Here you find calculated maximum shift of a host atom, defect formation energy and density of states near the Fermi level for 7 carbon interstitials in crystals that contain nitrogen. The method is PBEsol, and the program is Quantum ESPRESSO 7.5.

| crystal | crystal structure | defect | max. shift of a host atom (Å) | defect formation energy (eV) | DOS within 0.4 eV of the Fermi level (states/eV per atom) |
|---|---|---|---|---|---|
| Ti3CN2 | P-3m1 | C interstitial, cell of 25 atoms | 0.6 | 5.8 | 0.36 |
| TaNb2N3 | P-6m2 | C interstitial, cell of 25 atoms | 0.7 | 5.8 | 0.21 |
| NbN | WC type | C interstitial, cell of 37 atoms | 0.8 | 5.3 | 0.16 |
| HfTa2Nb3N6 | Amm2 | C interstitial, cell of 25 atoms | 1.4 | 4.7 | 0.24 |
| Zr6CN5 | P-3m1 | C interstitial, cell of 37 atoms | 0.6 | 4.2 | 0.29 |
| Zr2TiN3 | P2/m | C interstitial, cell of 25 atoms | 0.7 | 3.7 | 0.33 |
| Zr3CN | R-3 | C interstitial, cell of 31 atoms | 0.1 | -1.5 | 0.51 |

As a rule, a higher density of states near the Fermi level comes with a smaller maximum shift of a host atom. There may be exceptions. Compare the C interstitial in HfTa2Nb3N6 (density of states near the Fermi level 0.24 states/eV per atom, maximum shift of a host atom 1.4 Å) with the C interstitial in TaNb2N3 (density of states near the Fermi level 0.21 states/eV per atom, maximum shift of a host atom 0.7 Å). The C interstitial in HfTa2Nb3N6 has the higher density of states near the Fermi level, yet the larger maximum shift of a host atom.

3 crystals in the table contain niobium. Their mean maximum shift of a host atom is 1.0 Å. For the others, the mean is 0.5 Å. Of all crystals in the table, the C interstitial in HfTa2Nb3N6 has the largest maximum shift of a host atom (1.4 Å). The C interstitial in Zr3CN has the smallest maximum shift of a host atom (0.1 Å). Each defect is neutral. Its energy counts atoms that are exchanged with the pure elements.